**Crystals of four elements: minimum direct gaps**

Below are minimum direct gaps for 9 crystals of four elements. The values come from AM05 calculations run in Quantum ESPRESSO 7.5. All crystals were relaxed with r2SCAN first. The formula alone gives the mean atomic mass. It is not an output of the calculations.

| crystal | structure | mean atomic mass (u) | minimum direct gap (eV) |
|---|---|---|---|
| ZnAu2SiS4 | I-42m | 77.0 | 0.35 |
| Al3In2As3P2 | R3m | 59.7 | 0.81 |
| ZnPbSeS | Pmm2 | 95.9 | 1.42 |
| ZnBeTeSe | Pmm2 | 70.2 | 1.44 |
| AgCNO | R3m | 37.5 | 1.88 |
| La3GeN3O2 | Fmm2 | 62.6 | 2.02 |
| ZrHf2TiO8 | C222 | 52.0 | 3.05 |
| Ca2ZrHfO6 | Fm-3m | 44.6 | 3.45 |
| La2SiGeO7 | Cm | 44.6 | 4.43 |

4.43 eV for La2SiGeO7 is the largest minimum direct gap listed. The smallest is 0.35 eV, for ZnAu2SiS4. As a rule, where the minimum direct gap is larger, the mean atomic mass is lower. Against the trend, ZnBeTeSe has a larger minimum direct gap than Al3In2As3P2, 1.44 eV against 0.81 eV, and a mean atomic mass that is higher, 70.2 u against 59.7 u.